### Computed densities of states near the Fermi level for crystals that contain nickel

Listed below are the densities of states near the Fermi level of 10 crystals that contain nickel, as calculated with revTPSS using VASP. Structural relaxation was carried out with LDA before the calculations reported here. The mean atomic mass is given for reference and is derived from the chemical formula alone.

```json
[
  {"crystal": "NiIrSiGe (Pmn2_1)", "mean atomic mass (u)": 87.91, "DOS within 0.2 eV of the Fermi level (states/eV per atom)": 0.171},
  {"crystal": "NiPtSiGe (Pmn2_1)", "mean atomic mass (u)": 88.62, "DOS within 0.2 eV of the Fermi level (states/eV per atom)": 0.258},
  {"crystal": "NiPdSiGe (Pmn2_1)", "mean atomic mass (u)": 66.46, "DOS within 0.2 eV of the Fermi level (states/eV per atom)": 0.262},
  {"crystal": "CoNiSiGe (Pmn2_1)", "mean atomic mass (u)": 54.59, "DOS within 0.2 eV of the Fermi level (states/eV per atom)": 0.318},
  {"crystal": "Ni2PdPtGe4 (Pm)", "mean atomic mass (u)": 88.68, "DOS within 0.2 eV of the Fermi level (states/eV per atom)": 0.347},
  {"crystal": "NiHgPd2O4 (C2/m)", "mean atomic mass (u)": 67.01, "DOS within 0.2 eV of the Fermi level (states/eV per atom)": 0.380},
  {"crystal": "Al4Ni2AgRh (P4/mmm)", "mean atomic mass (u)": 54.51, "DOS within 0.2 eV of the Fermi level (states/eV per atom)": 0.428},
  {"crystal": "Al4Ni2AgRu (P4/mmm)", "mean atomic mass (u)": 54.28, "DOS within 0.2 eV of the Fermi level (states/eV per atom)": 0.458},
  {"crystal": "AlNi2 (P-3m1)", "mean atomic mass (u)": 48.12, "DOS within 0.2 eV of the Fermi level (states/eV per atom)": 0.528},
  {"crystal": "MnNiP (P-62m)", "mean atomic mass (u)": 48.20, "DOS within 0.2 eV of the Fermi level (states/eV per atom)": 0.537}
]
```

The density of states near the Fermi level is highest for MnNiP (0.537 states/eV per atom) and lowest for NiIrSiGe (0.171 states/eV per atom). The mean atomic masses and densities of states near the Fermi level in the table are broadly anticorrelated: crystals with a higher mean atomic mass mostly show a lower density of states near the Fermi level. This trend is not followed by Ni2PdPtGe4 and NiIrSiGe. For Ni2PdPtGe4, the mean atomic mass is 88.68 u and the density of states near the Fermi level is 0.347 states/eV per atom, while for NiIrSiGe they are 87.91 u and 0.171 states/eV per atom. Thus the mean atomic mass of Ni2PdPtGe4 is higher, but its density of states near the Fermi level is higher. When the crystals are divided according to whether they contain germanium, the mean density of states near the Fermi level is 0.271 states/eV per atom for the 5 that do and 0.466 states/eV per atom for those that do not.